Comparing crystals of space group I-4 by bulk modulus and formation energy

Here we look at 8 crystals of space group I-4. For each one, the table gives the bulk modulus and formation energy as calculated with PBEsol using GPAW 26.7.0.

```
crystal     bulk modulus (GPa)  formation energy (eV/atom)
AlPO4                     20.0                     -2.6225
AlAsO4                    22.1                     -1.9470
AlGaCdS4                  41.2                     -0.8400
LiGa2CuTe4                42.3                     -0.4078
AlNO4                     51.2                     -1.1029
MgCdGe2As4                59.6                     -0.1450
Ga4Si2SeS                 66.0                     -0.2335
BeCdGe2As4                68.0                     -0.0770
```

The highest bulk modulus belongs to BeCdGe2As4, at 68.0 GPa. At the other end sits AlPO4, whose bulk modulus of 20.0 GPa is the lowest in the table. Next, compare formation energy and bulk modulus. In this table, a higher formation energy usually goes along with a higher bulk modulus. Exceptions do occur, such as AlGaCdS4 compared with AlNO4. With -0.8400 eV/atom against -1.1029 eV/atom, AlGaCdS4 has the higher formation energy, but its bulk modulus (41.2 GPa) is lower than that of AlNO4 (51.2 GPa). Consider the series AlNO4 51.2 GPa, AlPO4 20.0 GPa, AlAsO4 22.1 GPa. From one crystal to the next, a single element is replaced by the one below it in the same group, yet the bulk modulus follows no single direction.